**Calculated Fermi velocities of crystals of space group F-43m that contain tungsten**

Calculations with PBE, run in FLEUR, supplied the Fermi velocities of the 9 crystals of space group F-43m that contain tungsten collected in the table below. Before these calculations, the crystal structures had been relaxed with a different method, PBEsol. The mean atomic mass listed in the table is not a result of the calculations. It follows directly from the chemical formula.

<table>
<tr><th>crystal</th><th>mean atomic mass (u)</th><th>mean Fermi velocity (×10⁵ m/s)</th></tr>
<tr><td>TaNbW2</td><td>160</td><td>7.2</td></tr>
<tr><td>TaReW2</td><td>184</td><td>4.9</td></tr>
<tr><td>TiTaRuW</td><td>128</td><td>4.7</td></tr>
<tr><td>TaRuWMo</td><td>140</td><td>4.0</td></tr>
<tr><td>TaNbRuW</td><td>140</td><td>3.3</td></tr>
<tr><td>TaVRuW</td><td>129</td><td>3.1</td></tr>
<tr><td>TiNiWMo</td><td>97</td><td>2.8</td></tr>
<tr><td>TiNiRuW</td><td>98</td><td>2.2</td></tr>
<tr><td>TiNiCuW</td><td>88</td><td>2.0</td></tr>
</table>

The Fermi velocity spans a range from 2.0 ×10⁵ m/s for TiNiCuW up to 7.2 ×10⁵ m/s for TaNbW2. Broadly speaking, a higher mean atomic mass goes hand in hand with a higher Fermi velocity in this table. Not every crystal follows suit. Although TaNbRuW exceeds TiTaRuW in mean atomic mass, with 140 u against 128 u, its Fermi velocity of 3.3 ×10⁵ m/s is lower than that of TiTaRuW, which is 4.7 ×10⁵ m/s.